The table below lists the maximum gap near the Fermi level and maximum atomic spin moment of 11 point defects in crystals that contain arsenic, as calculated with LDA in CP2K 2026.2. Structural relaxation was carried out earlier with PBEsol, and the relaxed structures served as input for these calculations.

| crystal | crystal structure | defect | max. gap near the Fermi level (eV) | max. spin moment of an atom (μB) |
|---|---|---|---|---|
| Ga2AsP | R3m | Ga-on-P antisite (site 2 of 2), cell of 32 atoms | 0.21 | 0.0 |
| Al8SbAs7 | C2 | Al-on-As antisite (site 1 of 4), cell of 32 atoms | 0.56 | 0.0 |
| Al4GaAsP4 | R3m | Ga-on-As antisite, cell of 70 atoms | 0.56 | 0.0 |
| AsI3 | – | Ge-doped, sheet, cell of 32 atoms | 1.74 | 0.1 |
| Al2AsP | R3m | P vacancy, +1.2% biaxial strain in the (0001) plane, cell of 27 atoms | 1.00 | 0.2 |
| Tl3AsS3 | R3m | Sn-doped, +1.6% biaxial strain in the (0001) plane, cell of 28 atoms | 0.51 | 0.3 |
| B2SbAs | R3m | As vacancy, cell of 27 atoms | 0.46 | 0.3 |
| YAsO4 | I4_1/amd | As interstitial, cell of 37 atoms | 0.98 | 0.5 |
| Al4AsP3 | R3m | As interstitial, cell of 49 atoms | 0.23 | 0.5 |
| B3SbAsP | P3m1 | As vacancy, cell of 23 atoms | 0.44 | 0.8 |
| AlFeAs2O6 | R3m | O interstitial, cell of 41 atoms | 0.69 | 4.1 |

In this table, maximum atomic spin moment and maximum gap near the Fermi level show no clear relation to each other.